**The longitudinal speed of sound and elastic constant C12 of crystals that contain tin, calculated**

The table gives longitudinal speed of sound and elastic constant C12 for 20 crystals that contain tin, calculated with PET-OMat-S in UPET 0.3.1. Mean atomic mass is not a calculated result. It follows from the formula.

| crystal | longitudinal speed of sound (km/s) | C12 (GPa) | mean atomic mass (u) |
|---|---|---|---|
| Li2BeSnS4 (I-4) | 5.042 | 27 | 33.7 |
| Si14GeSn (P-42m) | 7.384 | 53 | 36.5 |
| GeSnO4 (F-43m) | 6.349 | 85 | 42.6 |
| Mg3Sn (P6_3/mmc) | 4.152 | 35 | 47.9 |
| Si7Sn3 (R3m) | 5.626 | 37 | 55.3 |
| Mg2Sn (antifluorite) | 4.203 | 27 | 55.8 |
| Si2Ge3Sn (I-4m2) | 4.996 | 22 | 65.5 |
| MgCuSn (half-Heusler) | 4.375 | 50 | 68.9 |
| CsLaSn2S6 (P4/mmm) | 4.338 | 51 | 70.2 |
| Hf5SnN8 (F-43m) | 5.596 | 159 | 80.2 |
| GeSn2C (P-4m2) | 4.279 | 47 | 80.5 |
| SrSnSe2 (R-3m) | 3.931 | 23 | 91.1 |
| Sn3As4 (P-43m) | 3.739 | 23 | 93.7 |
| CuSnTeSe (R3m) | 3.467 | 48 | 97.2 |
| NiPd2Sn (P4/mmm) | 4.649 | 125 | 97.6 |
| CuAgSn2 (P-3m1) | 3.246 | 55 | 102.2 |
| Al5Au4Sn3 (P-42m) | 3.595 | 71 | 106.6 |
| NiAuSnSb (P3m1) | 3.661 | 68 | 124.0 |
| Hf3Nb3SnSb (R3) | 4.043 | 95 | 131.8 |
| GdYPt2Sn2 (R3m) | 3.377 | 75 | 145.6 |

Si14GeSn has the highest longitudinal speed of sound in the table, at 7.384 km/s, and CuAgSn2 the lowest, at 3.246 km/s. Crystals with a higher mean atomic mass mostly have a lower longitudinal speed of sound. Hf5SnN8 and Mg3Sn are an exception. The mean atomic mass of Hf5SnN8, 80.2 u, exceeds that of Mg3Sn, 47.9 u, yet the longitudinal speed of sound of Hf5SnN8 is higher: 5.596 km/s against 4.152 km/s. Among the crystals, the 3 that contain silicon average 6.002 km/s in longitudinal speed of sound. The others average 4.238 km/s.